## Maximum zone-centre phonon frequency without LO shift, Poisson's ratio and bulk modulus across crystals that contain niobium

The following table covers 16 crystals that contain niobium and gives their maximum zone-centre phonon frequency without LO shift, Poisson's ratio and bulk modulus as calculated with MACE-MPA-0 in MACE 0.3.16.

| crystal | structure | max. phonon at Γ, no LO shift (cm⁻¹) | Poisson's ratio | bulk modulus (GPa) |
|---|---|---|---|---|
| NbCrAlC | P6_3mc | 538.8 | 0.270 | 178.6 |
| Rb2TaNbO6 | Fm-3m | 823.6 | 0.226 | 168.7 |
| ZrNb3O8 | Pmmm | 561.2 | 0.359 | 213.7 |
| Ta2NbSiC2 | P-3m1 | 500.8 | 0.341 | 179.4 |
| TaNbN | P3m1 | 528.9 | 0.396 | 268.4 |
| Nb2WMo2 | I4/mmm | 263.6 | 0.357 | 272.7 |
| Ta2NbVC4 | P4/mmm | 584.9 | 0.253 | 343.1 |
| KBaNbSnO6 | F-43m | 757.2 | 0.235 | 138.4 |
| TaNbN2 | P3m1 | 480.4 | 0.411 | 226.9 |
| YNbO4 | P2_1 | 721.1 | 0.289 | 128.8 |
| NbGaCo2 | P4/mmm | 216.4 | 0.331 | 182.3 |
| HfNb4C5 | R-3m | 663.6 | 0.261 | 319.8 |
| Ta3Nb2C5 | C2/m | 653.0 | 0.265 | 363.3 |
| NbSiCN | P4/mmm | 391.1 | 0.354 | 242.0 |
| Ba2NbRuO6 | Fm-3m | 684.2 | 0.316 | 156.9 |
| TiTaNbC3 | Imm2 | 660.5 | 0.233 | 322.3 |

A higher Poisson's ratio usually goes with a lower maximum zone-centre phonon frequency without LO shift in this set. One exception is TaNbN compared with NbGaCo2. Its Poisson's ratio is higher (0.396 against 0.331), while its maximum zone-centre phonon frequency without LO shift is higher (528.9 cm⁻¹ against 216.4 cm⁻¹). At 823.6 cm⁻¹, the maximum zone-centre phonon frequency without LO shift of Rb2TaNbO6 is the highest in the set. NbGaCo2 has the lowest, 216.4 cm⁻¹.